For 10 crystals of space group C2/m, the density, band gap and mean nearest-neighbour distance were calculated with r2SCAN using the unnamed code, and the results are collected in the table below. Note the mean atomic mass column: it comes straight from the formula rather than from the calculations.

```
crystal	density (g/cm³)	band gap (eV)	mean atomic mass (u)	mean nearest-neighbour distance (Å)
Sc3GaN4	4.94	0.9	32.6	2.1677
KNbO3	3.78	3.9	36.0	2.0913
Sr4VAlO8	5.13	1.4	39.7	2.0738
Sr4NbAlO8	5.20	2.8	42.7	2.1063
Co4PtSi10	6.01	0.0	47.4	2.2965
Sr4TaAlO8	5.96	3.5	49.0	2.1063
Zn2SeS	5.72	0.0	60.4	2.5274
HfTiMo2Si4	7.20	0.0	66.3	2.5299
MoAs2	8.02	0.0	81.9	2.5439
Ta2Br	12.61	0.0	147.3	2.6806
```

The series Sr4VAlO8 1.4 eV, Sr4NbAlO8 2.8 eV, Sr4TaAlO8 3.5 eV differs in one element only, taken successively down its group. Along it, the band gap rises each time. On the whole, the mean nearest-neighbour distance is smaller where the band gap is larger.

Sr4TaAlO8 and Sr4VAlO8 go against this tendency. The band gap is larger for Sr4TaAlO8 (3.5 eV) than for Sr4VAlO8 (1.4 eV), whereas the mean nearest-neighbour distance of Sr4TaAlO8, 2.1063 Å, is larger than that of Sr4VAlO8, 2.0738 Å. The 4 crystals that contain oxygen have a mean band gap of 2.9 eV, compared with 0.1 eV for the others.